**Results for point defects in crystals that contain magnesium: maximum gap near the Fermi level and maximum atomic spin moment**

Calculated maximum gap near the Fermi level and maximum atomic spin moment for 14 point defects in crystals that contain magnesium are given in the table. The calculations used r2SCAN as implemented in VASP.

<table>
<tr><th>crystal</th><th>crystal structure</th><th>defect</th><th>max. gap near the Fermi level (eV)</th><th>max. spin moment of an atom (μB)</th></tr>
<tr><td>Mg3Te2Se</td><td>I-4m2</td><td>16.7% Mn</td><td>2.385</td><td>4.41</td></tr>
<tr><td>MgMnCr4Se8</td><td>F-43m</td><td>Se vacancy (next to 3 Cr and 1 Mn), cell of 27 atoms</td><td>0.213</td><td>4.40</td></tr>
<tr><td>MgO</td><td>rock salt</td><td>Cr-doped, cell of 54 atoms</td><td>1.942</td><td>3.67</td></tr>
<tr><td>Mg6NiO8</td><td>Fm-3m</td><td>Li interstitial, cell of 61 atoms</td><td>0.612</td><td>0.83</td></tr>
<tr><td>MgCdS2O8</td><td>Amm2</td><td>6.25% N</td><td>2.583</td><td>0.56</td></tr>
<tr><td>Mg4ZnCdO6</td><td>Cm</td><td>Mg vacancy (site 1 of 4), cell of 35 atoms</td><td>2.185</td><td>0.45</td></tr>
<tr><td>MgCd2S3</td><td>P3m1</td><td>Cd vacancy (site 1 of 2), cell of 23 atoms</td><td>1.812</td><td>0.38</td></tr>
<tr><td>MgInAg2F7</td><td>Imma</td><td>Hg-doped, cell of 44 atoms</td><td>1.690</td><td>0.36</td></tr>
<tr><td>Mg7SeS6</td><td>Imm2</td><td>8.33% Sb</td><td>1.539</td><td>0.29</td></tr>
<tr><td>Mg2Cd3Se4S</td><td>Imm2</td><td>Cd vacancy (next to 1 S and 3 Se), cell of 29 atoms</td><td>1.671</td><td>0.29</td></tr>
<tr><td>MgSiO3</td><td>R-3</td><td>Sb-doped, cell of 40 atoms</td><td>3.208</td><td>0.27</td></tr>
<tr><td>Mg5ZnO6</td><td>Cmmm</td><td>Mg vacancy (site 3 of 3), cell of 23 atoms</td><td>4.088</td><td>0.24</td></tr>
<tr><td>Mg6ZnO7</td><td>C2/m</td><td>Sb-doped, cell of 42 atoms</td><td>1.799</td><td>0.21</td></tr>
<tr><td>MgSiAs2</td><td>I-42d</td><td>As vacancy, cell of 31 atoms</td><td>0.403</td><td>0.12</td></tr>
</table>

The maximum atomic spin moment ranges from 0.12 μB for the As vacancy in MgSiAs2 to 4.41 μB for Mg3Te2Se with 16.7% Mn. I see no clear relation between the maximum gap near the Fermi level and the maximum atomic spin moment in this table. The 4 crystals that contain selenium have a mean maximum atomic spin moment of 2.35 μB, against 0.71 μB for the others.